This table covers 10 films with (010) faces. The surface energy, ionisation energy, band gap and mean nearest-neighbour distance shown for each were computed with PBEsol, and the runs were done in GPAW.

```
crystal       crystal structure    film  surface energy (J/m²)  ionisation energy (eV)  band gap (eV)  mean nearest-neighbour distance (Å)
HfTiS4(010)                Cmmm   8.4 Å                    0.3                    6.26          0.318                                 2.35
Al2B3P5(010)                 Cm   6.8 Å                    1.1                    5.49          0.687                                 2.02
AgIrTe4(010)             P2_1/c   6.6 Å                    0.5                    4.69          0.192                                 2.63
Al3As2P(010)                 Cc   6.0 Å                    0.9                    5.37          0.183                                 2.38
GeSnO4(010)                Cmmm  13.1 Å                    1.1                    7.47          0.963                                 1.94
KCSN(010)                  Pbcm  13.1 Å                    0.2                    5.97          4.058                                 1.71
GaCuSeS(010)                 Cc   3.8 Å                    0.4                    5.72          2.023                                 2.26
TiO2(010)                  Pbca  13.8 Å                    1.0                    7.79          2.313                                 1.87
ZrHfO4(010)                  Pc  15.1 Å                    1.9                    7.09          3.486                                 2.06
HfSnO4(010)              P2_1/c   7.2 Å                    1.4                    7.75          2.324                                 2.01
```

The mean nearest-neighbour distance and the band gap tend to move in opposite directions, so a larger mean nearest-neighbour distance usually comes with a smaller band gap. Compare ZrHfO4(010) and GeSnO4(010). The mean nearest-neighbour distance is larger for ZrHfO4(010) (2.06 Å against 1.94 Å), but the band gap of ZrHfO4(010) is larger (3.486 eV against 0.963 eV), contrary to the trend. GaCuSeS(010) and Al2B3P5(010) also go against the tendency. The mean nearest-neighbour distance of GaCuSeS(010) is larger (2.26 Å against 2.02 Å), but its band gap (2.023 eV) is larger than that of Al2B3P5(010) (0.687 eV). The mean nearest-neighbour distance of Al2B3P5(010) (2.02 Å) is close to that of HfSnO4(010) (2.01 Å), yet their band gap differs clearly, at 0.687 eV and 2.324 eV. Of all the crystals listed, KCSN(010) has the largest band gap (4.058 eV) and Al3As2P(010) the smallest (0.183 eV).